### Results for crystals that contain sulfur: densities of states near the Fermi level

For 7 crystals that contain sulfur, the densities of states near the Fermi level were calculated with PBEsol using Quantum ESPRESSO 7.5, and the results are given below. Relaxed structures from PBE served as input for the calculations reported here. The mean atomic mass listed in the table follows from the formula of each crystal rather than from the computed results.

```
crystal             DOS within 0.2 eV of the Fermi level (states/eV per atom)  mean atomic mass (u)
Li6CS (P-6m2)                                                           0.105                 10.71
Zn4Se3S (Pm-3m)                                                         0.273                 66.31
Ni3S2 (R32)                                                             0.415                 48.04
Sr2NiWS6 (Fm-3m)                                                        0.469                 61.01
Hg2TeS (P4/mmm)                                                         0.505                140.21
V2S5 (Cmmm)                                                             0.534                 37.45
ScCo2CuS4 (P4/mmm)                                                      0.764                 44.33
```

At the upper end of the range of density of states near the Fermi level lies ScCo2CuS4 with 0.764 states/eV per atom. At the lower end lies Li6CS with 0.105 states/eV per atom. No clear relation between the mean atomic mass and the density of states near the Fermi level is seen in this table.